The table below gives the maximum zone-centre phonon frequency without LO shift, density, lattice parameter a and minimum optical phonon frequency of 7 crystals of the WC type, as calculated with EAM in LAMMPS.

| crystal | max. phonon at Γ, no LO shift (cm⁻¹) | density (g/cm³) | a (Å) | min. optical phonon at Γ (cm⁻¹) |
|---|---|---|---|---|
| CoAg | 237.28 | 9.70 | 2.7275 | 107.3 |
| NiAg | 226.08 | 9.51 | 2.7521 | 95.0 |
| NiPd | 248.09 | 10.33 | 2.6610 | 98.7 |
| CoPd | 261.62 | 10.41 | 2.6629 | 117.6 |
| AgPd | 188.91 | 11.28 | 2.7946 | 74.2 |
| CoPt | 269.14 | 16.62 | 2.6649 | 123.1 |
| AgPt | 175.60 | 16.25 | 2.7340 | 70.6 |

A tendency can be seen for the lattice parameter a to be smaller where the maximum zone-centre phonon frequency without LO shift is higher. An exception is seen with CoPt and NiPd: CoPt has the higher maximum zone-centre phonon frequency without LO shift (269.14 cm⁻¹ against 248.09 cm⁻¹), yet its lattice parameter a (2.6649 Å) is larger than that of NiPd (2.6610 Å).